**Computed density, volume per atom, density of states near the Fermi level and formation energy across crystals that contain tantalum**

The table below lists density, volume per atom, density of states near the Fermi level and formation energy for 12 crystals that contain tantalum, all calculated at the PBEsol level with VASP.

| crystal | density (g/cm³) | volume per atom (Å³) | DOS within 0.2 eV of the Fermi level (states/eV per atom) | formation energy (eV/atom) |
|---|---|---|---|---|
| Ba2TaPO6 (P4/mmm) | 7.25 | 13.34 | 0.05 | -2.580 |
| Ta2Ag3 (I4/mmm) | 13.54 | 16.81 | 0.75 | 0.275 |
| TiTaNbC3 (I4mm) | 9.28 | 10.67 | 0.33 | -0.779 |
| Ti3Ta2CuRu4 (P4mm) | 11.09 | 14.58 | 0.47 | -0.462 |
| ZrTa3C4 (Cmmm) | 12.48 | 11.34 | 0.30 | -0.761 |
| TaFeB (P-62m) | 12.85 | 10.67 | 0.61 | -0.694 |
| HfTa2Nb2N5 (R-3m) | 12.42 | 10.65 | 0.40 | -1.317 |
| TaNbCN (P-6m2) | 11.35 | 10.97 | 0.49 | -0.823 |
| TaNi3Si3Ge (Pm) | 8.08 | 13.20 | 0.42 | -0.358 |
| TaVS5 (I4mm) | 3.01 | 30.92 | 0.58 | -0.415 |
| Ta2Se (P4/nmm) | 13.17 | 18.53 | 0.58 | -0.475 |
| TaAl6W (P-6m2) | 7.12 | 15.36 | 0.61 | -0.046 |

As a rule, a higher density of states near the Fermi level goes along with a higher formation energy in this table. For TaFeB and TaNi3Si3Ge, things go the other way: TaFeB leads in density of states near the Fermi level with 0.61 states/eV per atom against 0.42 states/eV per atom, but its formation energy is lower, at -0.694 eV/atom compared with -0.358 eV/atom.